## A data brief on crystals that contain oxygen: volume per atom and density

Listed here are 17 crystals that contain oxygen together with their volume per atom and density. The values come from PET-MAD-S 1.6 calculations run in UPET 0.3.1. The mean atomic mass is not a result of the calculations. It follows directly from the formula.

```json
[
  {"crystal": "AlHO2", "structure": "Pnma", "mean atomic mass (u)": 15.00, "volume per atom (Å³)": 7.4, "density (g/cm³)": 3.4},
  {"crystal": "MgSiO3", "structure": "Pnma", "mean atomic mass (u)": 20.08, "volume per atom (Å³)": 8.1, "density (g/cm³)": 4.1},
  {"crystal": "MgZnO2", "structure": "P4/mmm", "mean atomic mass (u)": 30.42, "volume per atom (Å³)": 9.5, "density (g/cm³)": 5.3},
  {"crystal": "Li2VSbO6", "structure": "R-3", "mean atomic mass (u)": 28.26, "volume per atom (Å³)": 9.7, "density (g/cm³)": 4.8},
  {"crystal": "ZrWN2O2", "structure": "Pc", "mean atomic mass (u)": 55.85, "volume per atom (Å³)": 11.1, "density (g/cm³)": 8.3},
  {"crystal": "NbWO4", "structure": "Pmn2_1", "mean atomic mass (u)": 56.79, "volume per atom (Å³)": 11.4, "density (g/cm³)": 8.3},
  {"crystal": "ZrHfTi2O8", "structure": "Cmm2", "mean atomic mass (u)": 41.12, "volume per atom (Å³)": 11.5, "density (g/cm³)": 5.9},
  {"crystal": "SnO2", "structure": "Pbca", "mean atomic mass (u)": 50.24, "volume per atom (Å³)": 12.7, "density (g/cm³)": 6.6},
  {"crystal": "In2O3", "structure": "R-3c", "mean atomic mass (u)": 55.53, "volume per atom (Å³)": 12.7, "density (g/cm³)": 7.2},
  {"crystal": "MoO3", "structure": "ReO3 type", "mean atomic mass (u)": 35.99, "volume per atom (Å³)": 13.6, "density (g/cm³)": 4.4},
  {"crystal": "ZrNbPb2O6", "structure": "Fm-3m", "mean atomic mass (u)": 69.45, "volume per atom (Å³)": 13.8, "density (g/cm³)": 8.4},
  {"crystal": "LiPb2BiO6", "structure": "R3", "mean atomic mass (u)": 72.63, "volume per atom (Å³)": 14.0, "density (g/cm³)": 8.6},
  {"crystal": "SrCd3O4", "structure": "Pm-3m", "mean atomic mass (u)": 61.11, "volume per atom (Å³)": 14.0, "density (g/cm³)": 7.2},
  {"crystal": "ZrGe2SnO6", "structure": "R3m", "mean atomic mass (u)": 45.12, "volume per atom (Å³)": 14.0, "density (g/cm³)": 5.3},
  {"crystal": "LuBi2ClO4", "structure": "P4/mmm", "mean atomic mass (u)": 86.55, "volume per atom (Å³)": 16.4, "density (g/cm³)": 8.8},
  {"crystal": "CdSO4", "structure": "I-4", "mean atomic mass (u)": 34.74, "volume per atom (Å³)": 17.1, "density (g/cm³)": 3.4},
  {"crystal": "BaZnSeO", "structure": "Pm", "mean atomic mass (u)": 74.42, "volume per atom (Å³)": 22.4, "density (g/cm³)": 5.5}
]
```

Crystals with a higher density tend to have a higher mean atomic mass as well. For ZrWN2O2 and BaZnSeO, the relation is reversed. The density of ZrWN2O2 is higher (8.3 g/cm³ against 5.5 g/cm³), but its mean atomic mass is lower (55.85 u against 74.42 u). Even with heavier atoms, BaZnSeO ends up less dense than ZrWN2O2. Each atom of BaZnSeO occupies 22.4 Å³, while each atom of ZrWN2O2 occupies 11.1 Å³, and density is mean atomic mass over volume per atom.